Point defects in crystals that contain chlorine: defect formation energy and maximum shift of a host atom

The following 7 point defects in crystals that contain chlorine are listed with their defect formation energy and maximum shift of a host atom, as calculated with PBEsol in the program VASP.

```
crystal     crystal structure                             defect  defect formation energy (eV)  max. shift of a host atom (Å)
Cs2NaAlCl6              Fm-3m       Cs vacancy, cell of 29 atoms                          5.46                           0.10
CaCl2                    Pnnm  Cl interstitial, cell of 25 atoms                          4.62                           0.73
Li3ClO                  Pm-3m       Cl vacancy, cell of 39 atoms                          4.43                           0.01
Rb2WCl6                 Fm-3m        W vacancy, cell of 35 atoms                          2.91                           0.53
NaSr2ClO6               Fm-3m        O vacancy, cell of 39 atoms                          1.38                           0.13
Li2AgCl3                 Immm  Cl interstitial, cell of 31 atoms                          1.21                           1.16
La2NCl3                  Ibam  Cl interstitial, cell of 25 atoms                          0.58                           2.86
```

Among these crystals, the maximum shift of a host atom is largest for the Cl interstitial in La2NCl3 and smallest for the Cl vacancy in Li3ClO, at 2.86 Å and 0.01 Å respectively. On the whole, the crystals whose defect formation energy is higher are those whose maximum shift of a host atom is smaller. The Cl interstitial in CaCl2 and the O vacancy in NaSr2ClO6 go against this tendency. The defect formation energy of the Cl interstitial in CaCl2 is higher (4.62 eV against 1.38 eV), while its maximum shift of a host atom is larger: 0.73 Å against 0.13 Å.

Defect energies here are for neutral defects, with atoms exchanged with the pure elements.